This table collects calculated gap between filled and empty levels and substitution energy for 11 point defects in crystals that contain barium, obtained with PBEsol as implemented in Quantum ESPRESSO 7.5.

```json
[
  {"crystal": "Ba2TiSnO6", "crystal structure": "Fm-3m", "defect": "Ga-doped, cell of 40 atoms", "gap between filled and empty levels (eV)": 0.00, "substitution energy (eV)": 6.05},
  {"crystal": "BaSrZrHfO6", "crystal structure": "P4/mmm", "defect": "La-doped, cell of 40 atoms", "gap between filled and empty levels (eV)": 0.00, "substitution energy (eV)": 4.95},
  {"crystal": "BaSnO3", "crystal structure": "cubic perovskite", "defect": "Ni-doped, cell of 35 atoms", "gap between filled and empty levels (eV)": 0.72, "substitution energy (eV)": 4.40},
  {"crystal": "Ba3Sc2S6", "crystal structure": "I4/mmm", "defect": "Sr-doped, cell of 33 atoms", "gap between filled and empty levels (eV)": 1.00, "substitution energy (eV)": 0.43},
  {"crystal": "BaAl2Si2O8", "crystal structure": "P-3", "defect": "Sn-doped, cell of 39 atoms", "gap between filled and empty levels (eV)": 4.01, "substitution energy (eV)": 5.34},
  {"crystal": "BaO2", "crystal structure": "I4/mmm", "defect": "Sr-doped, cell of 24 atoms", "gap between filled and empty levels (eV)": 2.14, "substitution energy (eV)": 0.13},
  {"crystal": "Ba2Bi2Se3O2", "crystal structure": "C2/m", "defect": "P-doped, cell of 27 atoms", "gap between filled and empty levels (eV)": 0.00, "substitution energy (eV)": 2.30},
  {"crystal": "BaCaTi2O6", "crystal structure": "Amm2", "defect": "F-doped, cell of 30 atoms", "gap between filled and empty levels (eV)": 0.00, "substitution energy (eV)": -0.31},
  {"crystal": "BaInBO3F2", "crystal structure": "P-62c", "defect": "Be-doped, cell of 48 atoms", "gap between filled and empty levels (eV)": 0.00, "substitution energy (eV)": 3.38},
  {"crystal": "BaMn2Sb2", "crystal structure": "I4/mmm", "defect": "Sr-doped, cell of 25 atoms", "gap between filled and empty levels (eV)": 0.05, "substitution energy (eV)": 0.32},
  {"crystal": "Ba2TaBiO6", "crystal structure": "R-3", "defect": "Sb-doped, cell of 40 atoms", "gap between filled and empty levels (eV)": 2.29, "substitution energy (eV)": 0.08}
]
```

Between substitution energy and gap between filled and empty levels, the table shows no evident trend.

For these neutral defects, the energies assume that atoms are exchanged with the pure elements.